# Calculated mean nearest-neighbour distance, band gap and formation energy of crystals that contain lead

Here I collect 8 crystals that contain lead together with their mean nearest-neighbour distance, band gap and formation energy. All values come from my own r2SCAN calculations in VASP.

```
crystal,mean nearest-neighbour distance (Å),band gap (eV),formation energy (eV/atom)
Pb8Se5S3 (C2/m),3.026,0.7,-0.676
KScPb2O6 (Amm2),2.169,0.0,-1.628
SiPb7 (P3m1),2.891,0.0,0.289
Li2InPb (Heusler),2.992,0.0,-0.341
Ti4Pb2O9F2 (C2/m),1.990,2.7,-3.011
HgPbTe2 (P3m1),2.919,0.6,-0.220
Si3Ge3Pb2C2 (R3m),2.189,0.0,0.500
SrHf2Si6PbO18 (P312),1.725,4.6,-3.182
```

If we sort the table by formation energy, SrHf2Si6PbO18 comes at one end with -3.182 eV/atom and Si3Ge3Pb2C2 at the other with 0.500 eV/atom. If I compare two crystals from the table, the one with the higher formation energy more often than not has the smaller band gap. Not every pair fits. For HgPbTe2 and KScPb2O6 the formation energy is -0.220 eV/atom and -1.628 eV/atom, the band gap 0.6 eV and 0.0 eV, so HgPbTe2 has the larger band gap in spite of its higher formation energy.